For 13 crystals that contain titanium, the elastic constant C44 and shear modulus given here were calculated with PBEsol, using the unnamed code.

| crystal | C44 (GPa) | shear modulus (GPa) |
|---|---|---|
| Ba3ZrTi2O9 (P-3m1) | 109 | 108.5 |
| Ti3AlN4 (P3m1) | 60 | 58.6 |
| TiTaRu2 (Heusler) | 93 | 80.3 |
| Sr2HfTiO6 (P4/mmm) | 94 | 108.5 |
| TiAlWC (P-6m2) | 138 | 127.2 |
| Ti2AlN (P6_3/mmc) | 135 | 126.1 |
| TiSi5C6 (P3m1) | 27 | 85.5 |
| Ti2VCN2 (P3m1) | 229 | 208.1 |
| TiNbC (R3m) | 11 | 32.6 |
| MgTi (CsCl type) | 79 | 34.0 |
| TiTaNb2C4 (I-4m2) | 188 | 227.9 |
| Ti3TaC4 (Pm-3m) | 190 | 210.4 |
| HfTiGe2 (P4/mmm) | 14 | 40.5 |

For most pairs of crystals in the table, the one with the higher elastic constant C44 also has the higher shear modulus. One departure from this pattern concerns Ti2VCN2 and TiTaNb2C4. The elastic constant C44 of Ti2VCN2 is higher (229 GPa against 188 GPa), while its shear modulus is lower (208.1 GPa against 227.9 GPa). Averaged over the 3 crystals that contain tantalum, the shear modulus is 172.9 GPa. For the others it is 93.0 GPa. Of all entries, the shear modulus is highest for TiTaNb2C4 and lowest for TiNbC, the values being 227.9 GPa and 32.6 GPa respectively.